This table contains 16 crystals of space group Cmmm with their volume per atom and formation energy, calculated with PBE in SIESTA. Mean atomic masses are obtained from the formulas and are independent of the calculations.

<table>
<tr><th>crystal</th><th>mean atomic mass (u)</th><th>volume per atom (Å³)</th><th>formation energy (eV/atom)</th></tr>
<tr><td>Ca3ZrSn2O9</td><td>39.52</td><td>13.92</td><td>-2.5184</td></tr>
<tr><td>NbTlO4</td><td>60.21</td><td>13.85</td><td>-1.8470</td></tr>
<tr><td>Cr2MoO9</td><td>28.66</td><td>13.70</td><td>-1.5087</td></tr>
<tr><td>Re3MoO12</td><td>52.91</td><td>13.55</td><td>-1.8203</td></tr>
<tr><td>KLaCrO4</td><td>42.00</td><td>13.46</td><td>-2.4694</td></tr>
<tr><td>Sr2CaTa3O9</td><td>60.14</td><td>13.27</td><td>-2.9530</td></tr>
<tr><td>NbInO4</td><td>45.29</td><td>12.90</td><td>-2.2715</td></tr>
<tr><td>Al8Ni5Cu2Ru</td><td>46.09</td><td>12.56</td><td>-0.5759</td></tr>
<tr><td>ZrHf2TiN4</td><td>69.01</td><td>11.42</td><td>-1.9015</td></tr>
<tr><td>IrMoO4</td><td>58.69</td><td>11.17</td><td>-1.4386</td></tr>
<tr><td>TiNbIr2O8</td><td>54.43</td><td>11.16</td><td>-1.9181</td></tr>
<tr><td>ZrNb5N6</td><td>53.32</td><td>11.11</td><td>-1.3114</td></tr>
<tr><td>Ta3VC4</td><td>80.23</td><td>10.76</td><td>-0.6259</td></tr>
<tr><td>Mn2InB2</td><td>49.26</td><td>10.62</td><td>-0.1613</td></tr>
<tr><td>Mn2GaB2</td><td>40.24</td><td>9.33</td><td>-0.3076</td></tr>
<tr><td>Mn2AlB2</td><td>31.70</td><td>9.13</td><td>-0.4935</td></tr>
</table>

The largest value of volume per atom belongs to Ca3ZrSn2O9 (13.92 Å³), the smallest to Mn2AlB2 (9.13 Å³). Crystals with a larger volume per atom tend to have a lower formation energy. NbTlO4 departs from the tendency relative to Sr2CaTa3O9: volume per atom 13.85 Å³ against 13.27 Å³, formation energy -1.8470 eV/atom against -2.9530 eV/atom. Its formation energy is thus higher although its volume per atom is larger. Likewise, Cr2MoO9 (volume per atom 13.70 Å³, formation energy -1.5087 eV/atom) and NbInO4 (volume per atom 12.90 Å³, formation energy -2.2715 eV/atom) do not follow the tendency: Cr2MoO9 has the larger volume per atom, but its formation energy is higher. Mean volume per atom: 9.69 Å³ for the 3 crystals that contain boron, 12.53 Å³ for the rest.

PBE usually gives volumes slightly larger than measured, and therefore densities slightly too low.